This page gathers net spin moments per atom for 8 crystals of space group Cmm2. None of these numbers are measured. They come from LAK calculations run in VASP. We did not relax the structures with the same method. They had already been relaxed with PBEsol. Unlike the other columns, the mean atomic mass is taken from the formula and not from the calculations.

| crystal | net moment per atom (μB) | mean atomic mass (u) |
|---|---|---|
| TiNbV2O8 | 0.25 | 30.9 |
| HfTi2VO8 | 0.08 | 37.8 |
| NbV2WO8 | 0.25 | 42.2 |
| HfTiNb2O8 | 0.17 | 45.0 |
| ZrCo3Ni3Si6 | 0.34 | 47.1 |
| Ta2NbVO8 | 0.33 | 52.8 |
| TaIr2RuO8 | 0.08 | 66.2 |
| TiNbV2Se8 | 0.25 | 72.9 |

Sorting by net spin moment per atom does not bring any clear order into mean atomic mass for this set.